Summary of longitudinal speed of sound, density and Poisson's ratio for crystals that contain yttrium

The table below gives the calculated longitudinal speed of sound, density and Poisson's ratio of 7 crystals that contain yttrium, obtained with PET-OMat-S in UPET 0.3.1.

| crystal | longitudinal speed of sound (km/s) | density (g/cm³) | Poisson's ratio |
|---|---|---|---|
| YMg (P-6m2) | 4.139 | 3.30 | 0.3132 |
| Y4Se3 (R-3m) | 4.447 | 5.43 | 0.2916 |
| Y2PN (P4/mmm) | 6.499 | 4.85 | 0.2271 |
| YScInN3 (P-3m1) | 6.865 | 6.15 | 0.2553 |
| YN (rock salt) | 7.336 | 5.80 | 0.1928 |
| YScN2 (Cm) | 8.123 | 5.11 | 0.2004 |
| YSc2Al3N6 (Cm) | 8.242 | 4.47 | 0.2463 |

The longitudinal speed of sound generally runs against the Poisson's ratio: where one is higher, the other is usually lower. Not every pair fits. YSc2Al3N6 has a Poisson's ratio of 0.2463 and YN one of 0.1928, yet the longitudinal speed of sound of YSc2Al3N6 (8.242 km/s) is higher than that of YN (7.336 km/s).